### Table of degree of spin polarisation near the Fermi level and net spin moment per atom for crystals that contain platinum

This table holds 10 crystals that contain platinum. Its columns give the degree of spin polarisation near the Fermi level and net spin moment per atom. All values came from PBEsol calculations in Quantum ESPRESSO 7.5.

| crystal | structure | degree of spin polarisation (%) | net moment per atom (μB) |
|---|---|---|---|
| CoNiPdPt | Pmmm | 69.82 | 0.9 |
| Co3Cu2Pt | Cmmm | 69.71 | 0.9 |
| Co4PdPt5 | P4/m | 62.82 | 1.0 |
| Fe2Ni4PdPt | Pmmm | 60.42 | 1.2 |
| Fe3Pd4Pt | P4/mmm | 54.77 | 1.4 |
| SrMnPt | Imma | 48.87 | 1.2 |
| CoCu3Pt3 | Imm2 | 40.80 | 0.3 |
| Fe4Ni3Pt | I4/mmm | 40.14 | 1.6 |
| Al3CoPtRu | P4mm | 5.38 | 0.0 |
| MnFePt6 | Fm-3m | 1.84 | 1.1 |

We looked for a link between degree of spin polarisation near the Fermi level and net spin moment per atom. The table showed none that was clear. The largest net spin moment per atom belonged to Fe4Ni3Pt. It came to 1.6 μB. The smallest belonged to Al3CoPtRu, at 0.0 μB. CoCu3Pt3 and Fe4Ni3Pt had nearly the same degree of spin polarisation near the Fermi level, 40.80 % and 40.14 %. Their net spin moment per atom differed clearly: 0.3 μB against 1.6 μB. Among the crystals that contain cobalt, 5 in all, the net spin moment per atom averaged 0.6 μB. The remaining crystals averaged 1.3 μB.